Calculations with LDA in FLEUR MaX-R8.1 gave the maximum atomic spin moment, Fermi velocity and density of states near the Fermi level of the 7 crystals that contain oxygen in this table. The structures had been relaxed beforehand with a different method, PBEsol.

```
crystal  structure  max. spin moment of an atom (μB)  mean Fermi velocity (×10⁵ m/s)  DOS within 0.2 eV of the Fermi level (states/eV per atom)
PrO2      fluorite                               1.1                             0.4                                                       2.76
CoO      rock salt                               2.1                             1.6                                                       2.01
SrCrO2      P4/mmm                               2.2                             2.1                                                       0.87
SrNiO2      P4/mmm                               0.4                             2.2                                                       0.80
VAgSeO        Pmm2                               1.3                             2.5                                                       0.62
VAuSeO        Pmm2                               0.0                             2.7                                                       0.76
NiO      rock salt                               0.0                             4.2                                                       0.93
```

Where the maximum atomic spin moment is larger, the Fermi velocity tends to be lower. The tendency does not hold for SrCrO2 against PrO2. With a maximum atomic spin moment of 2.2 μB against 1.1 μB, SrCrO2 still has a Fermi velocity of 2.1 ×10⁵ m/s, which is higher than the 0.4 ×10⁵ m/s of PrO2.